The table lists 8 single layers together with their ionisation energy and electron affinity, as calculated with rev-vdW-DF2 in Quantum ESPRESSO. The crystal structures were relaxed beforehand with PBEsol.

\begin{tabular}{lrr}
\hline
crystal & ionisation energy (eV) & electron affinity (eV) \\
\hline
SnSe & 4.268 & 3.550 \\
GeSe & 4.483 & 3.495 \\
PbSe & 4.537 & 3.318 \\
CdSe & 5.170 & 4.840 \\
Bi4Sb2Te9 & 5.304 & 4.486 \\
Bi4Sb2Te4S5 & 5.578 & 4.998 \\
ZrHfP2ICl & 5.729 & 4.630 \\
Bi4Sb2S9 & 6.168 & 5.411 \\
\hline
\end{tabular}

At the top end of the electron affinity column is Bi4Sb2S9 (5.411 eV), and at the bottom end is PbSe (3.318 eV). Where the electron affinity is larger, the ionisation energy is usually higher too. Compare SnSe with PbSe. The electron affinity is larger for SnSe (3.550 eV against 3.318 eV), but the ionisation energy of SnSe is lower (4.268 eV against 4.537 eV). For the 4 crystals that contain selenium, the electron affinity comes to 3.801 eV on average, against 4.881 eV for the remaining ones.